Worked example on films with (11-20) faces: electron affinity, band gap and ionisation energy

The table below listed the electron affinity, band gap and ionisation energy of 9 films with (11-20) faces, all calculated with PBE in CP2K. All crystal structures had been relaxed beforehand with r2SCAN.

```
crystal            crystal structure             film  electron affinity (eV)  band gap (eV)  ionisation energy (eV)
LaYO3(11-20)                   P-3m1            7.5 Å                   1.272           2.79                   4.064
CsLiS(11-20)                P6_3/mmc            8.5 Å                   1.493           2.07                   3.564
Si2GeSn(11-20)                  P3m1  6.2 Å, H-capped                   2.827           2.06                   4.888
KYS2(11-20)                     R-3m            6.1 Å                   2.495           1.78                   4.271
AlGa2Sb3(11-20)                 P3m1            4.4 Å                   3.829           1.15                   4.981
In2AsP(11-20)                    R3m            8.5 Å                   4.030           1.09                   5.117
CdPbSeS(11-20)                  P3m1            4.1 Å                   4.456           0.79                   5.245
Na2PdC2(11-20)                 P-3m1            8.9 Å                   3.099           0.63                   3.730
AlGa2InSb4(11-20)                R3m           11.0 Å                   3.954           0.59                   4.543
```

- Of all entries, LaYO3(11-20) had the largest band gap (2.79 eV) and AlGa2InSb4(11-20) the smallest band gap (0.59 eV).
- As a rule, though not without exceptions, the crystals with the larger electron affinity were those with the smaller band gap.
- Comparing In2AsP(11-20) with Na2PdC2(11-20) gave a counterexample. The electron affinity of In2AsP(11-20), 4.030 eV, was larger than that of Na2PdC2(11-20), 3.099 eV, whereas its band gap, 1.09 eV, was larger than the 0.63 eV found for Na2PdC2(11-20).